# Data brief on crystals of space group Pm-3m that contain sulfur: density and mean nearest-neighbour distance

The table lists 9 crystals of space group Pm-3m that contain sulfur with their density and mean nearest-neighbour distance. I calculated all values with LDA in VASP 6.6.1.

| crystal | density (g/cm³) | mean nearest-neighbour distance (Å) |
|---|---|---|
| Pb4TeS3 | 8.1 | 3.0019 |
| Sn3PbS4 | 6.1 | 2.8678 |
| Pb4Te3S | 8.4 | 3.1367 |
| MgZn3S4 | 4.6 | 2.5081 |
| SnPb3S4 | 7.3 | 2.9080 |
| S | 3.3 | 2.5324 |
| CdSn3S4 | 5.6 | 2.8064 |
| Y4SeS3 | 5.4 | 2.7407 |
| Y4Se3S | 5.9 | 2.7974 |

The mean nearest-neighbour distance and the density tend to rise together in this table. Compare S with MgZn3S4: S has the larger mean nearest-neighbour distance (2.5324 Å versus 2.5081 Å), but a density (3.3 g/cm³) that is lower than that of MgZn3S4 (4.6 g/cm³). For mean nearest-neighbour distance, the range runs from 2.5081 Å for MgZn3S4 up to 3.1367 Å for Pb4Te3S.